The volume per atom and density tabulated here were calculated for 6 crystals that contain germanium. The calculations used PBE and were run in the unnamed plane-wave code. The mean atomic mass is not a calculated result but follows directly from the chemical formula.

\begin{tabular}{lrrrr}
\hline
crystal & structure & volume per atom (Å³) & density (g/cm³) & mean atomic mass (u) \\
\hline
Cs2Ge & P-3m1 & 65.13 & 2.9 & 113 \\
SiGe5 & I4/mmm & 22.06 & 4.9 & 65 \\
Ge2Sb3Se & I4/mmm & 28.72 & 5.7 & 98 \\
Ge2Sb & P6/mmm & 23.15 & 6.4 & 89 \\
ZrTi3Ge8 & C222 & 16.79 & 6.7 & 68 \\
Pt9Ge8 & P1 & 17.91 & 12.7 & 137 \\
\hline
\end{tabular}

In terms of density, Pt9Ge8 (12.7 g/cm³) and Cs2Ge (2.9 g/cm³) mark the two ends of the range. Taken as a whole, the table suggests that a smaller volume per atom usually accompanies a higher density.

One departure from the trend involves Ge2Sb3Se and SiGe5. The density is 5.7 g/cm³ for Ge2Sb3Se and 4.9 g/cm³ for SiGe5, whereas the volume per atom is 28.72 Å³ and 22.06 Å³ respectively, so the volume per atom of Ge2Sb3Se is larger despite its higher density. The denser crystal is Ge2Sb3Se, even though its volume per atom is larger than that of SiGe5. This is because its atoms are heavier on average (98 u, compared with 65 u).